Crystals that contain sulfur: minimum direct gaps

Below you will find 12 crystals that contain sulfur. Their minimum direct gaps were computed with PBE+SOC in GPAW. Structure relaxation was done beforehand, using PBE+D3(BJ). The mean atomic mass does not come out of the calculations but follows from the chemical formula.

\begin{tabular}{lrrr}
\hline
crystal & structure & minimum direct gap (eV) & mean atomic mass (u) \\
\hline
La2SeS2 & P-3m1 & 1.831 & 84 \\
MoS2 & P6\_3/mmc & 1.653 & 53 \\
WS2 & P6\_3/mmc & 1.616 & 83 \\
HfSeS & P3m1 & 1.331 & 97 \\
SnSeS & P3m1 & 1.162 & 77 \\
Hf2SeS3 & P3m1 & 1.140 & 89 \\
WMoTe2S2 & P3m1 & 1.125 & 100 \\
ZrSeS & P3m1 & 1.077 & 67 \\
Sn3Se2S4 & P-3m1 & 1.019 & 71 \\
Zr2SeS3 & P3m1 & 0.881 & 60 \\
W2Mo2Se7S & Pm & 0.878 & 95 \\
MoSeS & P-6m2 & 0.751 & 69 \\
\hline
\end{tabular}

The largest minimum direct gap in the table belongs to La2SeS2 (1.831 eV). The smallest minimum direct gap belongs to MoSeS (0.751 eV). Sorting by mean atomic mass does not bring any clear order into minimum direct gap for this set. Crystals that contain selenium (9 of them) have a mean minimum direct gap of 1.119 eV, whereas the other crystals average 1.465 eV.